Calculated values of the density and mean nearest-neighbour distance are reported here for 6 crystals with the rutile structure that contain carbon. All calculations were carried out in VASP 6.6.1 at the r2SCAN+rVV10 level.

| crystal | density (g/cm³) | mean nearest-neighbour distance (Å) |
|---|---|---|
| CO2 | 1.861 | 1.167 |
| BeC2 | 1.905 | 1.414 |
| CS2 | 1.613 | 1.548 |
| MgC2 | 2.126 | 1.549 |
| Se2C | 3.082 | 1.694 |
| Te2C | 4.118 | 1.907 |

Where the density is higher, the mean nearest-neighbour distance is mostly larger too. An exception is found in CO2 and CS2: the density of CO2 is higher (1.861 g/cm³ against 1.613 g/cm³), yet its mean nearest-neighbour distance is smaller (1.167 Å against 1.548 Å). The lowest density was calculated for CS2 and the highest for Te2C, with values of 1.613 g/cm³ and 4.118 g/cm³ respectively.